### Exercise: comparing distance to the site's neighbours and change in volume per atom across copper-doped crystals

Using PBEsol as implemented in VASP, the distance to the site's neighbours and change in volume per atom were calculated for 16 copper-doped crystals. The results are shown below.

```
crystal      crystal structure                      defect  mean distance to neighbours (Å)  change in volume (%)
Li2Mg2BiAs               P-4m2  Cu-doped, cell of 24 atoms                             2.98                 -2.87
AlPtMo6                   Pm-3  Cu-doped, cell of 32 atoms                             2.74                 -0.65
Rh                         fcc  Cu-doped, cell of 27 atoms                             2.67                 -0.36
V6GaSi                    Pm-3  Cu-doped, cell of 32 atoms                             2.62                 -0.53
MgMnTeSe                    Cm  Cu-doped, cell of 32 atoms                             2.60                  0.67
Al6Ni2IrRu3               P4mm  Cu-doped, cell of 24 atoms                             2.59                  0.71
Nb4NiSi                 P4/mcc  Cu-doped, cell of 24 atoms                             2.59                  0.33
InFeCo2                Heusler  Cu-doped, cell of 32 atoms                             2.58                  0.54
AlCo2Ni                 I4/mmm  Cu-doped, cell of 32 atoms                             2.51                  0.34
ZnCd2Te2Se                Imm2  Cu-doped, cell of 30 atoms                             2.50                 -1.01
ZnHgTeSe                   R3m  Cu-doped, cell of 28 atoms                             2.44                 -3.05
CoPdSi4                 P4/mmm  Cu-doped, cell of 24 atoms                             2.43                 -1.04
Ti2NbAlCo8                Pmm2  Cu-doped, cell of 24 atoms                             2.34                  0.58
CoP3                      Im-3  Cu-doped, cell of 32 atoms                             2.30                  1.46
MgZn2O3                   P3m1  Cu-doped, cell of 24 atoms                             1.98                 -0.25
Sr3CrN3                 P6_3/m  Cu-doped, cell of 28 atoms                             1.98                 -0.92
```

Looking down the change in volume per atom column, the largest value belongs to Cu-doped CoP3 (1.46 %) and the smallest to Cu-doped ZnHgTeSe (-3.05 %). The change in volume per atom does not follow the distance to the site's neighbours in any clear way for these crystals. A mean change in volume per atom of -1.44 % is found for the 3 crystals that contain zinc, and one of -0.13 % for the rest. Compare Cu-doped ZnHgTeSe with Cu-doped CoPdSi4. Their distances to the site's neighbours are almost equal, 2.44 Å and 2.43 Å, while their changes in volume per atom differ clearly: -3.05 % against -1.04 %.